Net spin moment per atom outside the frozen 4f shells and volume per atom of crystals that contain neodymium

Listed below are the net spin moment per atom outside the frozen 4f shells and volume per atom of 6 crystals that contain neodymium, as calculated with PBE in VASP. Mean atomic masses are derived from the formulas and do not come from the calculations.

| crystal | net moment per atom, without frozen 4f (μB) | volume per atom (Å³) | mean atomic mass (u) |
|---|---|---|---|
| Nd2FeCo3Si4 (P-4m2) | 0.0 | 15.6 | 63.35 |
| Nd2Mn2SiS8 (Cmcm) | 0.6 | 20.9 | 52.53 |
| Nd4MnCd (F-43m) | 0.3 | 29.0 | 124.05 |
| Nd2CrB4 (Ibam) | 0.4 | 17.1 | 54.82 |
| NdYGa2Co8 (P6/mmm) | 0.0 | 14.6 | 70.34 |
| NdSmMn2Ni8 (Pmmm) | 0.0 | 14.4 | 72.83 |

A larger volume per atom usually goes with a larger net spin moment per atom outside the frozen 4f shells in this table, with some exceptions. For Nd4MnCd and Nd2Mn2SiS8 the tendency is reversed: volume per atom 29.0 Å³ against 20.9 Å³, net spin moment per atom outside the frozen 4f shells 0.3 μB against 0.6 μB, so Nd4MnCd has the larger volume per atom but the smaller net spin moment per atom outside the frozen 4f shells.